# Table of elastic constant C12, elastic constant C11 and estimated Vickers hardness for crystals that contain phosphorus

Below are the elastic constant C12, elastic constant C11 and estimated Vickers hardness of 16 crystals that contain phosphorus, all calculated with PET-OMat-S+D3(BJ) using UPET.

```
crystal            C12 (GPa)  C11 (GPa)  estimated Vickers hardness (GPa)
B4Sb2AsP (I-42m)        63.7        222                              15.0
Al2PN (R3m)             54.2        195                               9.2
GaP (zinc blende)       58.6        129                               7.7
GaAlP2 (R3m)            52.3        160                               7.4
Al6GaP7 (I-4m2)         35.0        160                               7.2
Al5AsP4 (I-4)           54.1        136                               6.8
Al5As2P3 (I-4m2)        35.0        150                               6.6
InBAsP (R3m)            36.6        120                               6.6
GaInP2 (P3m1)           50.1        120                               5.6
AlInP2 (P-4m2)          35.4        135                               5.5
Ga4Sb2AsP (I-42m)       45.5         93                               5.4
Ga4Sb2AsP (P-4m2)       22.1        116                               5.3
Al3In3As5P (P3m1)       42.4        109                               4.6
InP (R-3m)              39.3         98                               4.5
GaIn5As5P (P3m1)        38.6         98                               4.1
In4SbP3 (P-43m)         44.2         79                               4.0
```

The estimated Vickers hardness and the elastic constant C11 tend to move together in this set: crystals with a higher estimated Vickers hardness usually have a higher elastic constant C11. GaP does not follow this: its estimated Vickers hardness is higher than that of Al5As2P3 (7.7 GPa against 6.6 GPa), yet its elastic constant C11 is lower (129 GPa against 150 GPa).

InBAsP and AlInP2 likewise do not follow the tendency. With 6.6 GPa against 5.5 GPa, InBAsP has the higher estimated Vickers hardness, while its elastic constant C11, 120 GPa, is lower than the 135 GPa of AlInP2. The estimated Vickers hardness is highest for B4Sb2AsP (15.0 GPa) and lowest for In4SbP3 (4.0 GPa).